## Table of electron affinity and minimum direct gap for sheets that contain iodine

Calculations with PBE+D3(BJ) in the unnamed plane-wave code give the electron affinity and minimum direct gap of the 8 sheets that contain iodine shown in the table.

| crystal | form | electron affinity (eV) | minimum direct gap (eV) |
|---|---|---|---|
| NbI2O | single layer | 4.418 | 0.9 |
| BiSbS2I2 | 2 layers | 4.005 | 1.5 |
| PbI2 | 3 layers | 3.821 | 2.3 |
| MgCdI4 | 4 layers | 3.961 | 2.5 |
| CaCdI4 | 2 layers | 4.089 | 2.5 |
| CaPb3I8 | single layer | 3.555 | 3.2 |
| LaYI2O2 | single layer | 2.761 | 3.7 |
| SrIF | single layer | 2.110 | 4.7 |

As a rule, though not without exception, a crystal with a larger electron affinity has a smaller minimum direct gap. The trend does not hold for every pair. CaCdI4 has the larger electron affinity (4.089 eV against 3.821 eV), yet its minimum direct gap is larger than that of PbI2 (2.5 eV against 2.3 eV). Reading down the electron affinity column, the largest value is that of NbI2O, 4.418 eV, and the smallest value is that of SrIF, 2.110 eV.